## Crystals that contain indium: formation energies

Using Quantum ESPRESSO, the formation energies were calculated at the PBE level for 10 crystals that contain indium, and the values are summarised in the following table. The mean atomic mass given in the table is derived from the composition alone and is not a result of the calculations.

| crystal | formation energy (eV/atom) | mean atomic mass (u) |
|---|---|---|
| Al4GaIn3As2P6 (Cm) | −0.41 | 53.6 |
| Na2InAgP2 (P-4m2) | −0.25 | 55.1 |
| InNO4 (P3_221) | −0.48 | 32.1 |
| LiIn2Ge (F-43m) | −0.01 | 77.3 |
| Ga3InBi2SbP (Cm) | −0.05 | 111.8 |
| InAu4Ge (P-6m2) | 0.00 | 162.6 |
| Sr3In (Fm-3m) | −0.14 | 94.4 |
| GaInAsN (Pm) | 0.00 | 68.4 |
| In3Pd8Bi (P-6m2) | −0.39 | 117.1 |
| YScIn2O6 (P-3m1) | −2.48 | 45.9 |

The formation energy and the mean atomic mass broadly increase together across the table. The comparison of GaInAsN with In3Pd8Bi runs counter to this trend. Although GaInAsN has the higher formation energy of the two (0.00 eV/atom against −0.39 eV/atom), its mean atomic mass is lower (68.4 u against 117.1 u).